## Computed volume per atom and maximum atomic spin moment of crystals that contain sodium

For 13 crystals that contain sodium, the volume per atom and maximum atomic spin moment were computed with VASP using PBE+U. The values are collected in the table below. As for the mean atomic mass, it follows from the formula alone and is not a product of the calculations.

```
crystal,volume per atom (Å³),max. spin moment of an atom (μB),mean atomic mass (u)
NaMn2InTe4 (I-42m),36.41,4.55,94.76
Na2VCuF6 (P2_1/c),15.34,1.90,27.45
Na3CdNi2F9 (P4/mmm),14.42,1.85,31.32
NaNiAsO4 (R-3),13.90,1.79,31.51
NaLa4NiO8 (Cmmm),13.87,0.99,54.67
Na2FeP2O7 (P-42_1m),13.68,3.73,22.98
Na6NiO4 (Cmc2_1),13.60,1.76,23.69
Na2FeCoF7 (Imma),13.31,4.41,26.70
NaBe3FeF9 (P-6c2),12.63,3.80,19.78
Na2FeCuF6 (P2_1/c),12.57,3.73,27.94
NaLuMn6O8 (R3),12.18,4.54,40.97
NaV3Mn4O12 (Im-3),10.48,3.75,29.38
Na3MnNi2O6 (C2/m),10.44,3.13,28.11
```

At the upper end of the volume per atom values stands NaMn2InTe4 with 36.41 Å³. The lower end is held by Na3MnNi2O6, with 10.44 Å³. In this set, knowing the volume per atom of a crystal says little about its maximum atomic spin moment. Between NaNiAsO4 and Na2FeP2O7, the volume per atom hardly differs (13.90 Å³ compared with 13.68 Å³), while the maximum atomic spin moment differs markedly (1.79 μB compared with 3.73 μB).